Calculated mean nearest-neighbour distance and formation energy of crystals of two elements

The table lists the mean nearest-neighbour distance and formation energy of 21 crystals of two elements, which I calculated with MACE-MPA-0 in MACE 0.3.16. The mean atomic mass requires no calculation beyond the formula itself.

| crystal | mean nearest-neighbour distance (Å) | formation energy (eV/atom) | mean atomic mass (u) |
|---|---|---|---|
| CO2 (I-42d) | 1.4070 | -1.082 | 15 |
| AlN (P4_2/mnm) | 1.8801 | -1.424 | 20 |
| GeO2 (Pbca) | 1.8892 | -1.742 | 35 |
| AlN (zinc blende) | 1.9089 | -1.452 | 20 |
| Nb2O5 (Cmmm) | 1.9619 | -2.720 | 38 |
| Ta2N3 (Pnma) | 2.1361 | -1.110 | 81 |
| NiP (Pbca) | 2.2626 | -0.441 | 45 |
| Fe2W (P6_3/mmc) | 2.4493 | -0.022 | 99 |
| FeCo7 (Fmmm) | 2.4795 | 0.019 | 59 |
| CoCu3 (C2/c) | 2.4944 | 0.115 | 62 |
| FeNi3 (P-6m2) | 2.5031 | -0.005 | 58 |
| SiSn (Pmma) | 2.5136 | 0.138 | 73 |
| TiFe (CsCl type) | 2.5595 | -0.407 | 52 |
| Cr3Re7 (P3m1) | 2.5998 | 0.144 | 146 |
| CoIr (R-3m) | 2.6132 | 0.050 | 126 |
| Hf5Si3 (P6_3/mcm) | 2.7058 | -0.744 | 122 |
| WMo (P4/mmm) | 2.7394 | -0.005 | 140 |
| LiAl7 (P-6m2) | 2.8391 | -0.006 | 24 |
| CdPt3 (Cu3Au type) | 2.8561 | -0.176 | 174 |
| GdAs (rock salt) | 2.9508 | -1.537 | 116 |
| La3Sc (Imm2) | 3.5205 | 0.059 | 115 |

The largest mean nearest-neighbour distance I found is that of La3Sc (3.5205 Å). The smallest mean nearest-neighbour distance is that of CO2 (1.4070 Å). The mean nearest-neighbour distance and the mean atomic mass tend to go together: a larger mean nearest-neighbour distance mostly comes with a higher mean atomic mass. Compared with Fe2W, LiAl7 has a larger mean nearest-neighbour distance (2.8391 Å against 2.4493 Å) and still a mean atomic mass that is lower (24 u against 99 u).